## Volume per atom and density in a set of crystals of space group Amm2

The 12 crystals of space group Amm2 in the table below are compared by their volume per atom and density, which were computed with VASP at the PBEsol level. Unlike the other columns, the mean atomic mass was not calculated but taken from the formula of each crystal.

```
crystal      mean atomic mass (u)  volume per atom (Å³)  density (g/cm³)
Fe6Co2NiPt3                    91                 12.15            12.50
NbAl2CoNi2                     54                 12.51             7.15
Co2Ni2PdPt3                   116                 12.83            15.00
Co3Cu3Sb2                      76                 13.03             9.73
Zr2HfRuN2                      82                 14.30             9.48
Zn3Ga2Hg3                     117                 18.99            10.25
Ga4SbAs2P                      73                 23.46             5.15
In7Au4Sb                      143                 23.65            10.02
Sr2Au2BiAs                    142                 26.71             8.84
K2PdBrCl3                      53                 29.55             2.98
HgSn3Te3Se                    127                 29.80             7.09
KPbBr3                         97                 37.42             4.31
```

The two ends of the range of volume per atom are KPbBr3, with the largest volume per atom of 37.42 Å³, and Fe6Co2NiPt3, with the smallest volume per atom of 12.15 Å³. The density and the volume per atom appear to be inversely linked, since a higher density generally comes with a smaller volume per atom in this set. An example that breaks the trend is Zn3Ga2Hg3, whose density of 10.25 g/cm³ is higher than the 7.15 g/cm³ of NbAl2CoNi2, but whose volume per atom of 18.99 Å³ is larger than the 12.51 Å³ of NbAl2CoNi2. For Zn3Ga2Hg3 the mean atomic mass is 117 u, while for NbAl2CoNi2 it is 54 u. Because density is obtained by dividing the mean atomic mass by the volume per atom, this higher mass is why Zn3Ga2Hg3 is the denser crystal, even though its volume per atom is larger. With a density of 7.15 g/cm³, NbAl2CoNi2 is very close to HgSn3Te3Se at 7.09 g/cm³, yet the volume per atom of NbAl2CoNi2 is 12.51 Å³ compared with 29.80 Å³ for HgSn3Te3Se.